Using FLEUR MaX-R8.1 and revPBE, the density of states near the Fermi level and maximum atomic spin moment were calculated for 14 crystals that contain palladium, as listed in the table below. The structures used here come from an earlier relaxation with PBE. The column for the mean atomic mass is taken from the formula rather than from the calculations.

```
crystal,structure,mean atomic mass (u),DOS within 0.2 eV of the Fermi level (states/eV per atom),max. spin moment of an atom (μB)
NiPd,R-3m,82.6,1.6,0.841
Fe3NiPdPt,Pmm2,88.0,0.6,2.975
CoNiPd2,Cmmm,82.6,1.4,2.032
CoNi2Pd,F-43m,70.7,1.2,2.050
FePd,P4/mmm,81.1,0.7,3.034
Fe3Co2Pd,Cmmm,65.3,0.9,2.951
Mn3NiPdPt,Pmm2,87.5,0.5,3.930
Mn2PdPt,P4/mmm,102.8,0.5,3.928
FePd,CsCl type,81.1,1.4,3.153
MnFePd6,P4/mmm,93.7,0.7,3.901
Fe3Pd,Cu3Au type,68.5,1.1,2.806
Co3NiPdPt,Pmm2,89.5,1.2,1.919
MnPdSb,half-Heusler,94.4,0.3,3.925
FeNiPdPt,Cmmm,104.0,1.0,3.095
```

A higher density of states near the Fermi level tends to come with a smaller maximum atomic spin moment in this table. It does not hold for FePd (CsCl type) and Fe3Co2Pd. Here the crystal with the higher density of states near the Fermi level, FePd (CsCl type) (1.4 states/eV per atom against 0.9 states/eV per atom), is also the one whose maximum atomic spin moment is larger (3.153 μB against 2.951 μB). FeNiPdPt and Fe3NiPdPt are a further exception. FeNiPdPt has the higher density of states near the Fermi level (1.0 states/eV per atom against 0.6 states/eV per atom), yet its maximum atomic spin moment is larger (3.095 μB against 2.975 μB).